The table below gathers 13 crystals of space group P4/mmm and gives their volume per atom, degree of spin polarisation near the Fermi level and net spin moment per atom, all calculated with PBE in GPAW.

| crystal | volume per atom (Å³) | degree of spin polarisation (%) | net moment per atom (μB) |
|---|---|---|---|
| TiCoGe2 | 14.054 | 10.2 | 0.051 |
| Nb2CrFe | 14.564 | 10.2 | 0.126 |
| TiAgPt2 | 15.948 | 52.2 | 0.176 |
| Ti4CuPd | 18.386 | 3.4 | 0.276 |
| SrFeS2N | 17.135 | 58.5 | 0.311 |
| FeCo2SnC | 11.491 | 5.3 | 0.489 |
| NiPd | 13.246 | 77.1 | 0.536 |
| Sr2MnCoO5 | 12.630 | 76.7 | 0.629 |
| Fe2PdRu | 13.216 | 1.7 | 1.189 |
| FeNiO2 | 9.801 | 93.8 | 1.500 |
| FeCo7 | 11.085 | 69.0 | 1.751 |
| FeCo3 | 11.230 | 66.9 | 1.887 |
| MnFe6Pt | 12.436 | 18.6 | 2.264 |

At one end of the range stands MnFe6Pt, whose net spin moment per atom of 2.264 μB is the largest here. At the other end is TiCoGe2, with 0.051 μB. The volume per atom and the net spin moment per atom tend to pull in opposite directions: where the volume per atom is larger, the net spin moment per atom is usually smaller. Not every crystal follows suit. Although Ti4CuPd exceeds TiCoGe2 in volume per atom, with 18.386 Å³ against 14.054 Å³, its net spin moment per atom of 0.276 μB is larger than that of TiCoGe2, which is 0.051 μB.